This table holds calculated values of density of states near the Fermi level, formation energy and mean nearest-neighbour distance for 15 crystals that contain iridium. The calculations used r2SCAN and were run in GPAW. No calculation was needed for the mean atomic mass, which follows from the formula.

```json
[
  {"crystal": "Al3Cu3Ir2", "structure": "C2/m", "DOS within 0.2 eV of the Fermi level (states/eV per atom)": 0.29, "formation energy (eV/atom)": -0.46, "mean nearest-neighbour distance (Å)": 2.474, "mean atomic mass (u)": 82.0},
  {"crystal": "Al3Cu3Ir2", "structure": "P3m1", "DOS within 0.2 eV of the Fermi level (states/eV per atom)": 0.31, "formation energy (eV/atom)": -0.40, "mean nearest-neighbour distance (Å)": 2.473, "mean atomic mass (u)": 82.0},
  {"crystal": "Al2Ir", "structure": "P4/mmm", "DOS within 0.2 eV of the Fermi level (states/eV per atom)": 0.27, "formation energy (eV/atom)": -0.73, "mean nearest-neighbour distance (Å)": 2.552, "mean atomic mass (u)": 82.1},
  {"crystal": "PdIrSi2", "structure": "Pmm2", "DOS within 0.2 eV of the Fermi level (states/eV per atom)": 0.29, "formation energy (eV/atom)": -0.49, "mean nearest-neighbour distance (Å)": 2.442, "mean atomic mass (u)": 88.7},
  {"crystal": "LaIrGe3", "structure": "I4mm", "DOS within 0.2 eV of the Fermi level (states/eV per atom)": 0.29, "formation energy (eV/atom)": -0.79, "mean nearest-neighbour distance (Å)": 2.593, "mean atomic mass (u)": 109.8},
  {"crystal": "IrMo3", "structure": "Pm-3n", "DOS within 0.2 eV of the Fermi level (states/eV per atom)": 1.15, "formation energy (eV/atom)": -0.10, "mean nearest-neighbour distance (Å)": 2.559, "mean atomic mass (u)": 120.0},
  {"crystal": "PtIrSiGe", "structure": "Pmn2_1", "DOS within 0.2 eV of the Fermi level (states/eV per atom)": 0.13, "formation energy (eV/atom)": -0.60, "mean nearest-neighbour distance (Å)": 2.433, "mean atomic mass (u)": 122.0},
  {"crystal": "IrRu5WMo", "structure": "Amm2", "DOS within 0.2 eV of the Fermi level (states/eV per atom)": 0.81, "formation energy (eV/atom)": -0.14, "mean nearest-neighbour distance (Å)": 2.680, "mean atomic mass (u)": 122.2},
  {"crystal": "Ir4SiGe3", "structure": "Pm", "DOS within 0.2 eV of the Fermi level (states/eV per atom)": 0.49, "formation energy (eV/atom)": -0.44, "mean nearest-neighbour distance (Å)": 2.450, "mean atomic mass (u)": 126.9},
  {"crystal": "PtIrGe2", "structure": "Pmn2_1", "DOS within 0.2 eV of the Fermi level (states/eV per atom)": 0.14, "formation energy (eV/atom)": -0.47, "mean nearest-neighbour distance (Å)": 2.467, "mean atomic mass (u)": 133.1},
  {"crystal": "NiPtIr2", "structure": "Pmmm", "DOS within 0.2 eV of the Fermi level (states/eV per atom)": 1.18, "formation energy (eV/atom)": 0.10, "mean nearest-neighbour distance (Å)": 2.618, "mean atomic mass (u)": 159.6},
  {"crystal": "TaIr2", "structure": "P6_422", "DOS within 0.2 eV of the Fermi level (states/eV per atom)": 0.89, "formation energy (eV/atom)": -0.44, "mean nearest-neighbour distance (Å)": 2.677, "mean atomic mass (u)": 188.5},
  {"crystal": "PtIrW2", "structure": "Pmm2", "DOS within 0.2 eV of the Fermi level (states/eV per atom)": 0.46, "formation energy (eV/atom)": -0.26, "mean nearest-neighbour distance (Å)": 2.742, "mean atomic mass (u)": 188.7},
  {"crystal": "IrPb", "structure": "CsCl type", "DOS within 0.2 eV of the Fermi level (states/eV per atom)": 1.25, "formation energy (eV/atom)": 0.58, "mean nearest-neighbour distance (Å)": 2.912, "mean atomic mass (u)": 199.7},
  {"crystal": "IrPb", "structure": "P6/mmm", "DOS within 0.2 eV of the Fermi level (states/eV per atom)": 0.32, "formation energy (eV/atom)": 0.22, "mean nearest-neighbour distance (Å)": 2.805, "mean atomic mass (u)": 199.7}
]
```

As the mean nearest-neighbour distance grows, the formation energy tends to grow with it, though not in every case. An exception appears between LaIrGe3 (mean nearest-neighbour distance 2.593 Å, formation energy −0.79 eV/atom) and Ir4SiGe3 (mean nearest-neighbour distance 2.450 Å, formation energy −0.44 eV/atom). The mean nearest-neighbour distance is larger for LaIrGe3, but its formation energy is lower.